The band gap, mean nearest-neighbour distance, surface energy and electron affinity of films with (001) faces from calculation

Each row of the table is one of 8 films with (001) faces. The columns give the band gap, mean nearest-neighbour distance, surface energy and electron affinity. All entries were obtained with PBEsol in Quantum ESPRESSO.

```
crystal	crystal structure	film	band gap (eV)	mean nearest-neighbour distance (Å)	surface energy (J/m²)	electron affinity (eV)
ScN(001)	rock salt	4.5 Å	0.400	2.114	1.343	2.982
GeO2(001)	P4_12_12	12.6 Å	2.125	1.732	1.543	5.946
LiMgN(001)	Pnma	7.5 Å	0.172	1.977	1.871	2.647
InS(001)	Pnnm	7.9 Å	1.246	2.530	0.371	4.313
SrZnO2(001)	Pnma	5.6 Å	2.295	2.004	0.888	3.202
KCl(001)	rock salt	12.4 Å	5.029	3.101	0.130	1.217
CaSe(001)	rock salt	5.9 Å	2.318	2.888	0.422	2.614
CdAs(001)	Pbca	8.0 Å	0.750	2.543	0.436	3.910
```

No crystal in the table exceeds the band gap of KCl(001), which is 5.029 eV. None falls below that of LiMgN(001), which is 0.172 eV. In most pairs of crystals, the one with the higher surface energy has the smaller band gap. An exception appears with GeO2(001) and CdAs(001). With 1.543 J/m², GeO2(001) has the higher surface energy, while CdAs(001) has 0.436 J/m². The band gap of GeO2(001), 2.125 eV, is larger than the 0.750 eV of CdAs(001).